**Fermi velocity, density of states near the Fermi level and mean nearest-neighbour distance computed for crystals that contain silver**

I calculated the Fermi velocity, density of states near the Fermi level and mean nearest-neighbour distance of 12 crystals that contain silver with AM05, using SIESTA 5.4.2, and the values are collected in the table below. The column with the mean atomic mass is taken from the formula, not from the calculations.

| crystal | structure | mean atomic mass (u) | mean Fermi velocity (×10⁵ m/s) | DOS within 0.2 eV of the Fermi level (states/eV per atom) | mean nearest-neighbour distance (Å) |
|---|---|---|---|---|---|
| AgMo | P4/nmm | 101.9 | 4.0 | 0.8 | 2.671 |
| Co2AgRh | P3m1 | 82.2 | 3.7 | 0.8 | 2.489 |
| TiAg | P4/nmm | 77.9 | 4.2 | 0.6 | 2.754 |
| AlCuAg2 | I-4m2 | 76.6 | 10.2 | 0.3 | 2.719 |
| InAgSb2 | C2/m | 116.6 | 10.3 | 0.4 | 2.999 |
| In3Ag | P-3m1 | 113.1 | 10.5 | 0.4 | 3.034 |
| TiAgPtRu | F-43m | 113.0 | 2.4 | 1.1 | 2.690 |
| Al3Ag | P-3m1 | 47.2 | 10.7 | 0.3 | 2.810 |
| AgRu | P4/mmm | 104.5 | 3.7 | 1.4 | 2.618 |
| InCuAg2 | I-4m2 | 98.5 | 13.1 | 0.3 | 2.835 |
| Hf2Ag | I4/mmm | 155.0 | 4.8 | 0.4 | 2.964 |
| InAgSn2 | C2/m | 115.0 | 10.9 | 0.4 | 3.012 |

Where the Fermi velocity is higher, the mean nearest-neighbour distance is mostly larger as well. Compare InCuAg2 with In3Ag. The Fermi velocity of InCuAg2 is 13.1 ×10⁵ m/s, that of In3Ag 10.5 ×10⁵ m/s, but the mean nearest-neighbour distance of InCuAg2, 2.835 Å, is smaller than that of In3Ag, 3.034 Å.